Calculated mean nearest-neighbour distance, density of states near the Fermi level and formation energy of crystals of space group Cmcm

Calculations with AM05 in SIESTA 5.4.2 provided the mean nearest-neighbour distance, density of states near the Fermi level and formation energy of 7 crystals of space group Cmcm, which are listed in the table below.

| crystal | mean nearest-neighbour distance (Å) | DOS within 0.2 eV of the Fermi level (states/eV per atom) | formation energy (eV/atom) |
|---|---|---|---|
| TaCu | 2.567 | 0.69 | 0.115 |
| TiCu | 2.557 | 1.08 | -0.019 |
| ScCu | 2.645 | 0.77 | -0.190 |
| NbCu | 2.551 | 0.79 | 0.079 |
| NiCu2Sn | 2.540 | 0.45 | -0.059 |
| ZrCu | 2.619 | 0.91 | -0.105 |
| BaPb | 3.392 | 0.37 | -0.665 |

Crystals with a higher formation energy tend to have a smaller mean nearest-neighbour distance. TaCu and NiCu2Sn run against this tendency. TaCu has the higher formation energy of the two (0.115 eV/atom and -0.059 eV/atom), while its mean nearest-neighbour distance is larger (2.567 Å and 2.540 Å). With 3.392 Å, the mean nearest-neighbour distance of BaPb is the largest in the table. That of NiCu2Sn, 2.540 Å, is the smallest.